Point defects in crystals that contain aluminium: substitution energy and density of states near the Fermi level

For 14 point defects in crystals that contain aluminium, the table reports the substitution energy and density of states near the Fermi level, computed at the PBEsol level in Quantum ESPRESSO.

| crystal | crystal structure | defect | substitution energy (eV) | DOS within 0.4 eV of the Fermi level (states/eV per atom) |
|---|---|---|---|---|
| AlMoB | Cmcm | Pb-doped, cell of 30 atoms | 3.20 | 0.26 |
| AlNi | CsCl type | Pb-doped, cell of 32 atoms | 2.92 | 0.42 |
| Al4CuPt | P4/mmm | Cd-doped, cell of 24 atoms | 1.08 | 0.34 |
| Al4In2As5P | P3m1 | Si-doped, cell of 36 atoms | 0.92 | 0.33 |
| Al4CuIr | I422 | Zn-doped, cell of 24 atoms | 0.55 | 0.41 |
| Al2Cu | antifluorite | Ag-doped, cell of 24 atoms | 0.53 | 0.27 |
| AlGaAu | I-4m2 | In-doped, +4.5% biaxial strain in the (001) plane, cell of 24 atoms | 0.21 | 0.29 |
| Al5Ni2 | R-3m | Si-doped, cell of 28 atoms | 0.13 | 0.38 |
| TiTaAl4 | Amm2 | Zn-doped, cell of 36 atoms | 0.08 | 0.43 |
| TaNbAl6 | P4/mmm | Ti-doped, cell of 32 atoms | 0.06 | 0.20 |
| Nb3Al | Pm-3n | Mo-doped, cell of 32 atoms | -0.03 | 1.24 |
| Al2Ni | I4/mmm | Zn-doped, cell of 27 atoms | -0.12 | 0.26 |
| Ti4AlAsC2 | P-6m2 | Si-doped, cell of 32 atoms | -0.50 | 0.47 |
| Al3CuPt | P3m1 | Co-doped, cell of 30 atoms | -0.99 | 0.21 |

The density of states near the Fermi level ranges from 0.20 states/eV per atom for Ti-doped TaNbAl6 to 1.24 states/eV per atom for Mo-doped Nb3Al. Within the present data, the density of states near the Fermi level gives little indication of the substitution energy. Each defect is neutral. The reference for its energy is the exchange of atoms with the pure elements.